**Computed values for films with (110) faces: electron affinity, ionisation energy and minimum direct gap**

The table below gives the electron affinity, ionisation energy and minimum direct gap of 9 films with (110) faces, calculated with PBEsol+D3(BJ) in GPAW 26.7.0. All crystal structures were relaxed beforehand with r2SCAN.

```
crystal       crystal structure    film  electron affinity (eV)  ionisation energy (eV)  minimum direct gap (eV)
HgS(110)            zinc blende  10.4 Å                    5.04                     5.6                     0.53
SrCaPCl(110)             P4/mmm   6.1 Å                    2.49                     3.6                     1.15
Rb2SiF6(110)              Fm-3m  11.9 Å                    1.34                     8.0                     6.66
Li2SiO3(110)             Cmc2_1   9.3 Å                    1.34                     5.7                     4.37
MgTe(110)             rock salt  12.5 Å                    4.21                     4.8                     0.65
CdGeAs2(110)              I-42d   6.3 Å                    4.62                     5.1                     0.51
GaAs(110)           zinc blende  10.1 Å                    4.12                     4.9                     1.11
GaSb(110)           zinc blende  13.0 Å                    3.93                     4.4                     0.71
CuBr(110)           zinc blende  10.1 Å                    4.03                     5.0                     1.01
```

The largest minimum direct gap in the table belongs to Rb2SiF6(110), at 6.66 eV, and the smallest to CdGeAs2(110), at 0.51 eV. On the whole, a larger minimum direct gap goes with a smaller electron affinity. Compare GaAs(110) with GaSb(110): the minimum direct gap is 1.11 eV for GaAs(110) and 0.71 eV for GaSb(110), so larger for GaAs(110), whereas the electron affinity of GaAs(110), 4.12 eV, is larger than that of GaSb(110), 3.93 eV.